**Calculated band gaps of crystals that contain hydrogen**

The table below contains 10 crystals that contain hydrogen, together with their band gaps as calculated in the unnamed plane-wave code with HISS. The geometries used here come from a relaxation carried out beforehand with r2SCAN+D3(BJ). The mean atomic masses are obtained from the formulas, not from the calculations.

```
crystal               mean atomic mass (u)  band gap (eV)
CuH12C4N20F2 (P4nc)                     11           5.00
CuH12C4N20Cl2 (P4nc)                    12           4.60
CuH12C4Br2N20 (P4nc)                    14           4.23
CuH12C4I2N20 (P4nc)                     17           3.44
H3SeC4 (P2_1/c)                         16           3.33
NiH12C12N2Cl4 (P-1)                     12           3.01
PdH12C12N2Cl4 (P-1)                     14           2.90
H25C23NO4 (P-1)                          7           2.78
PtH12C12N2Cl4 (P-1)                     17           2.44
H3C8NOF2 (P2_1/c)                       11           1.91
```

No clear connection between the mean atomic mass and the band gap can be seen among these crystals. The band gap is largest for CuH12C4N20F2, at 5.00 eV, and smallest for H3C8NOF2, at 1.91 eV. The series NiH12C12N2Cl4 3.01 eV, PdH12C12N2Cl4 2.90 eV, PtH12C12N2Cl4 2.44 eV exchanges one element for the next heavier member of its group. At each step, the band gap becomes smaller. For the 4 crystals that contain copper, the band gap averages 4.32 eV. The other crystals average 2.73 eV.